Crystals that contain hafnium: calculated transverse speed of sound, formation energy and longitudinal speed of sound

Using MACE-MPA-0 within MACE, we calculated the transverse speed of sound, formation energy and longitudinal speed of sound of 8 crystals that contain hafnium. The results are collected in the table.

```
crystal    structure  transverse speed of sound (km/s)  formation energy (eV/atom)  longitudinal speed of sound (km/s)
BaHfSO2       P4/mmm                              2.84                     -2.8469                                 5.0
ZrHfCuP       P2_1/m                              3.00                     -0.8173                                 5.4
Zr3HfNbN5       Imm2                              3.57                     -1.6159                                 6.9
Li4ZrHfO6         C2                              3.52                     -2.8919                                 6.0
HfNbO4        Pmn2_1                              1.87                     -3.0198                                 4.9
Sr2HfTiO6       P4/m                              4.00                     -3.4036                                 6.9
Zr3HfSi4          Pm                              3.92                     -0.9195                                 6.5
ZrHfNbN3        Imm2                              3.21                     -1.5244                                 6.5
```

The highest formation energy in the table, -0.8173 eV/atom, belongs to ZrHfCuP, and the lowest, -3.4036 eV/atom, to Sr2HfTiO6. No consistent trend connects the formation energy with the transverse speed of sound in the present data. The mean formation energy is -3.0406 eV/atom for the 4 crystals that contain oxygen and -1.2193 eV/atom for all others.

The present calculations do not address whether each of these crystals can be prepared, and certain of them are purely hypothetical.